## The density and volume per atom of crystals of two elements, as calculated

Here are 11 crystals of two elements with their density and volume per atom, calculated with PBEsol using VASP. Unlike the other columns, the mean atomic mass is simply worked out from the formula.

```
crystal,density (g/cm³),volume per atom (Å³),mean atomic mass (u)
KCl (NiAs type),2.02,30.7,37.3
KZn (Fd-3m),2.93,29.6,52.2
ScAl3 (I4/mmm),3.00,17.4,31.5
Si3Br (P4/mmm),3.94,17.3,41.0
SiGe3 (Cm),4.64,22.0,61.5
NbSi (rock salt),6.06,16.6,60.5
TaS2 (CdI2 type),7.18,18.9,81.7
MnNi3 (Cu3Au type),8.90,10.8,57.8
WSi2 (P6_222),9.97,13.3,80.0
Hf2N (P-31m),13.77,14.9,123.7
CuAu3 (Cu3Au type),17.32,15.7,163.6
```

Crystals with a larger volume per atom mostly have a lower density, though not in every case. CuAu3 doesn't follow this. Its volume per atom is larger than that of MnNi3 (15.7 Å³ against 10.8 Å³), yet its density, 17.32 g/cm³, is higher than the 8.90 g/cm³ of MnNi3. Because density is mean atomic mass over volume per atom, the heavier atoms of CuAu3 (163.6 u on average, against 57.8 u for MnNi3) outweigh its larger volume per atom. That is why CuAu3 is the denser one. The same goes for SiGe3 compared with ScAl3. Its volume per atom is larger, 22.0 Å³ versus 17.4 Å³, but its density, at 4.64 g/cm³, is higher than the 3.00 g/cm³ of ScAl3. The higher density of SiGe3 comes entirely from mass. Its atoms average 61.5 u, while those of ScAl3 average 31.5 u, and this difference outweighs the larger volume per atom of SiGe3. KCl has the largest volume per atom in the table, at 30.7 Å³, and MnNi3 the smallest, at 10.8 Å³.